### Computed values for crystals that contain aluminium: density of states near the Fermi level, formation energy and volume per atom

These are my optB88-vdW results from VASP for 9 crystals that contain aluminium, listing the density of states near the Fermi level, formation energy and volume per atom of each.

```
crystal      structure  DOS within 0.2 eV of the Fermi level (states/eV per atom)  formation energy (eV/atom)  volume per atom (Å³)
AlRu2Mo        Heusler                                                       0.98                       -0.30                14.303
AlWMo             I4mm                                                       0.79                       -0.07                15.722
VAlMo             I4mm                                                       0.62                       -0.21                14.867
Al4CoNi2Ir        Pmmm                                                       0.45                       -0.72                12.408
Al3NiRh2        P4/mmm                                                       0.43                       -0.93                13.037
AlCuAgPt          Pmmm                                                       0.37                       -0.36                14.816
Al2CoPt        Heusler                                                       0.37                       -0.78                13.282
Al3Cu       Cu3Au type                                                       0.35                       -0.04                15.210
AlCuTe2            R3m                                                       0.11                       -0.31                28.209
```

The formation energy and the volume per atom follow each other fairly well: a higher formation energy mostly means a larger volume per atom, with some exceptions. I'd point to VAlMo and AlCuTe2 as one exception. The formation energy is -0.21 eV/atom for VAlMo and -0.31 eV/atom for AlCuTe2, while the volume per atom is 14.867 Å³ for VAlMo and 28.209 Å³ for AlCuTe2, so the volume per atom of VAlMo is smaller despite its higher formation energy. Averaged over the 3 crystals that contain copper, the volume per atom is 19.412 Å³. For the rest it is 13.937 Å³.